The table lists the Grüneisen parameter, longitudinal speed of sound, band gap and elastic constant C12 of 13 crystals of space group I-42d. All values were calculated with PBEsol in Quantum ESPRESSO.

| crystal | Grüneisen parameter at 300 K | longitudinal speed of sound (km/s) | band gap (eV) | C12 (GPa) |
|---|---|---|---|---|
| CuPN2 | 1.566 | 8.28 | 1.770 | 168.8 |
| GaAlN2 | 0.767 | 8.53 | 2.828 | 153.5 |
| MgGeN2 | 0.745 | 7.69 | 2.590 | 100.0 |
| Al2AsP | 0.441 | 6.67 | 1.357 | 60.0 |
| Be2TeSe | 0.829 | 5.23 | 2.018 | 46.5 |
| AlCuTe2 | 0.820 | 4.15 | 1.117 | 46.5 |
| MgGeAs2 | 0.402 | 4.65 | 0.670 | 43.6 |
| AlAgTe2 | 0.599 | 3.69 | 1.086 | 42.8 |
| Mg2TeSe | 0.366 | 4.06 | 2.254 | 36.5 |
| LiGaSe2 | 0.704 | 3.81 | 2.112 | 26.0 |
| LiGaTe2 | 0.622 | 3.15 | 1.656 | 20.4 |
| SiSe2 | 0.495 | 3.26 | 2.260 | -2.0 |
| SiS2 | 0.496 | 4.73 | 2.901 | -3.3 |

CuPN2 has the highest elastic constant C12 in the table, 168.8 GPa. The lowest elastic constant C12 belongs to SiS2, at -3.3 GPa. The elastic constant C12 mostly follows the longitudinal speed of sound. A higher longitudinal speed of sound usually comes with a higher elastic constant C12. SiS2 and AlAgTe2 go against this. Although SiS2 has the higher longitudinal speed of sound of the two (4.73 km/s and 3.69 km/s), its elastic constant C12 of -3.3 GPa is lower than the 42.8 GPa of AlAgTe2. Splitting the table helps here. The 3 crystals that contain nitrogen have a mean elastic constant C12 of 140.8 GPa, the others one of 31.7 GPa.

Calculated band gaps from PBEsol are typically below the measured ones.